### Table of densities of states near the Fermi level for crystals that contain bromine

For 8 crystals that contain bromine, the table lists densities of states near the Fermi level as calculated at the PBEsol level in GPAW. Before these calculations, I relaxed all structures with rev-vdW-DF2. The mean atomic mass column comes from the formula alone, not from the calculations.

| crystal | structure | mean atomic mass (u) | DOS within 0.2 eV of the Fermi level (states/eV per atom) |
|---|---|---|---|
| RuWP2Br2 | P-6m2 | 84 | 1.2 |
| Mn2SbBr | R3m | 78 | 0.5 |
| CoSBr | Pmmn | 57 | 0.3 |
| WMoP2Br2 | P-6m2 | 84 | 1.0 |
| Mn2AsBr | R3m | 66 | 0.5 |
| NiSBr | Pmmn | 57 | 0.6 |
| Mn2BiBr | R3m | 100 | 0.7 |
| MnWP2Br2 | P-6m2 | 77 | 0.4 |

On the whole, the mean atomic mass rises with the density of states near the Fermi level, though not for every pair. NiSBr goes against this. Its density of states near the Fermi level is higher than that of MnWP2Br2 (0.6 states/eV per atom against 0.4 states/eV per atom), yet its mean atomic mass is lower (57 u against 77 u). Taking only the 3 crystals that contain tungsten, the mean density of states near the Fermi level is 0.9 states/eV per atom, compared with 0.5 states/eV per atom for all other entries. RuWP2Br2 has the highest density of states near the Fermi level in the table, at 1.2 states/eV per atom, and CoSBr the lowest, at 0.3 states/eV per atom. Calculations of this kind do not show whether all of these crystals can be made, and some of them exist only on paper.